The mean nearest-neighbour distance and band gap of crystals of space group Cm

This table holds calculated mean nearest-neighbour distance and band gap for 11 crystals of space group Cm. The method was PBE, run in Quantum ESPRESSO.

| crystal | mean nearest-neighbour distance (Å) | band gap (eV) |
|---|---|---|
| ZrSiN2O | 1.79 | 2.78 |
| AlGa3O6 | 1.87 | 2.50 |
| MgZn3CdO5 | 2.01 | 0.76 |
| Mg3CdO4 | 2.02 | 1.80 |
| Zn2GaIn3O8 | 2.03 | 0.83 |
| ZrHfPb2O6 | 2.12 | 3.06 |
| TaNb2N3 | 2.23 | 0.00 |
| Hf2Ta3WC6 | 2.23 | 0.00 |
| Si10GeSn | 2.39 | 0.47 |
| Ga5InSb3As2P | 2.54 | 0.00 |
| MnZnCd2Te4 | 2.74 | 0.59 |

The band gap tends to fall as the mean nearest-neighbour distance rises. It is mostly smaller where the mean nearest-neighbour distance is larger. Check ZrHfPb2O6 and MgZn3CdO5 for yourself. ZrHfPb2O6 has the larger mean nearest-neighbour distance (2.12 Å, against 2.01 Å for MgZn3CdO5), yet its band gap (3.06 eV) is larger than that of MgZn3CdO5 (0.76 eV).

The tendency fails for MnZnCd2Te4 and TaNb2N3 too. With 2.74 Å against 2.23 Å, MnZnCd2Te4 has the larger mean nearest-neighbour distance. Its band gap, 0.59 eV, is larger than the 0.00 eV found for TaNb2N3. Averaged over the 6 crystals that contain oxygen, the band gap is 1.96 eV. Averaged over the others, it is 0.21 eV.

Measured band gaps are usually larger than those from PBE.